Crystals of space group P2_1/m that contain germanium: lattice parameter b, lattice parameter c, density and volume per atom

For 8 crystals of space group P2_1/m that contain germanium, the lattice parameter b, lattice parameter c, density and volume per atom were calculated with optB88-vdW, using SIESTA 5.4.2, and the results are collected in the table.

| crystal | b (Å) | c (Å) | density (g/cm³) | volume per atom (Å³) |
|---|---|---|---|---|
| Ni2SiGe | 3.41 | 5.807 | 6.9 | 13.206 |
| Pt2SiGe | 3.68 | 6.191 | 12.3 | 16.604 |
| HfWSiGe | 4.21 | 6.667 | 11.5 | 16.727 |
| Si3Ge | 3.92 | 6.798 | 3.0 | 21.639 |
| HfTaSiGe | 3.77 | 7.398 | 11.2 | 17.128 |
| HfTiSiGe | 3.73 | 7.401 | 8.0 | 16.899 |
| HfNbSiGe | 3.76 | 7.461 | 9.0 | 17.223 |
| ZrHfSiGe | 3.81 | 7.617 | 8.4 | 18.221 |

In most pairs of crystals, the one with the larger lattice parameter c also has the larger volume per atom. Compare HfTiSiGe with Si3Ge: although HfTiSiGe has the larger lattice parameter c, 7.401 Å as opposed to 6.798 Å, its volume per atom (16.899 Å³) is smaller than that of Si3Ge (21.639 Å³). No crystal here exceeds Si3Ge in volume per atom, which reaches 21.639 Å³, and none falls below Ni2SiGe, which comes to 13.206 Å³. Not all of the crystals here are known to be makeable. Some exist only on paper, and the calculations do not settle the question.